**Calculated minimum optical phonon frequency, maximum zone-centre phonon frequency without LO shift and elastic constant C12 of crystals of space group P4/mmm**

For 13 crystals of space group P4/mmm, the following table gives the minimum optical phonon frequency, maximum zone-centre phonon frequency without LO shift and elastic constant C12 as calculated with MACE-MPA-0+D3(BJ) in MACE.

```
crystal    min. optical phonon at Γ (cm⁻¹)  max. phonon at Γ, no LO shift (cm⁻¹)  C12 (GPa)
Ba2YNbO6                              -236                                   766        100
NaLaZr2O6                              -91                                   789         84
K2SrH2Br2                               32                                  1230          7
TiPbSeO2                              -317                                   346        118
BaZrAl2O6                             -213                                   851        155
KLaSn2O6                                63                                   737         78
K2CdH2Br2                               43                                   927         25
K2CaH2Br2                               42                                  1115         16
Ca2ZrPbO6                             -239                                   797        133
K4NiPtH4                                32                                  1963         18
ZrAl2PbO6                             -223                                   850        130
KScTi2O6                              -264                                   880        125
TaNbTl2O6                             -199                                   692        133
```

The minimum optical phonon frequency is highest for KLaSn2O6, at 63 cm⁻¹, and lowest for TiPbSeO2, at -317 cm⁻¹. On the whole, the minimum optical phonon frequency falls as the elastic constant C12 rises, with some exceptions. The tendency does not hold for BaZrAl2O6 and TiPbSeO2. With 155 GPa against 118 GPa, BaZrAl2O6 has the higher elastic constant C12, yet its minimum optical phonon frequency is higher: -213 cm⁻¹ against -317 cm⁻¹. KLaSn2O6 and K2SrH2Br2 form a further exception: KLaSn2O6 has the higher elastic constant C12 (78 GPa against 7 GPa), yet its minimum optical phonon frequency of 63 cm⁻¹ is higher than the 32 cm⁻¹ of K2SrH2Br2. Of the crystals in the table, 4 contain hydrogen. Their mean minimum optical phonon frequency is 37 cm⁻¹, that of the others -191 cm⁻¹. Whenever the table shows a negative phonon frequency, the value corresponds to an imaginary frequency and signals that this form of the structure is not stable.